Calculated minimum direct gap, ionisation energy and electron affinity for films with (100) faces

The following table gives minimum direct gap, ionisation energy and electron affinity for 8 films with (100) faces, as calculated by SIESTA at the vdW-DF level. Structure relaxation was carried out with PBEsol prior to the calculations reported here.

| crystal | crystal structure | film | minimum direct gap (eV) | ionisation energy (eV) | electron affinity (eV) |
|---|---|---|---|---|---|
| SiGeO4(100) | P2_1 | 4.4 Å | 4.2 | 8.40 | 4.26 |
| MgSiO3(100) | C2/m | 18.5 Å | 4.8 | 7.84 | 3.14 |
| Sr2ZrTiO6(100) | I4/m | 11.2 Å | 3.1 | 5.96 | 2.91 |
| MgCd4Te3Se2(100) | I-4m2 | 4.5 Å | 2.1 | 5.32 | 3.24 |
| Si2Sn(100) | Imma | 4.0 Å, H-capped | 1.5 | 5.01 | 3.51 |
| GaIn2As3(100) | I-4m2 | 8.4 Å | 1.0 | 4.86 | 3.88 |
| SiGe4(100) | C2/m | 17.2 Å, H-capped | 1.1 | 4.60 | 3.76 |
| Pb5Te2Se3(100) | C2/m | 6.4 Å | 0.8 | 4.58 | 3.73 |

The largest value of minimum direct gap belongs to MgSiO3(100) (4.8 eV), the smallest to Pb5Te2Se3(100) (0.8 eV). The data show a general tendency for ionisation energy to increase as minimum direct gap increases.

One exception: minimum direct gap is 4.8 eV for MgSiO3(100) and 4.2 eV for SiGeO4(100), while ionisation energy is 7.84 eV for MgSiO3(100) and 8.40 eV for SiGeO4(100), so the ionisation energy of MgSiO3(100) is lower despite its larger minimum direct gap. The 3 crystals that contain oxygen have a mean minimum direct gap of 4.0 eV. For the others, the mean is 1.3 eV.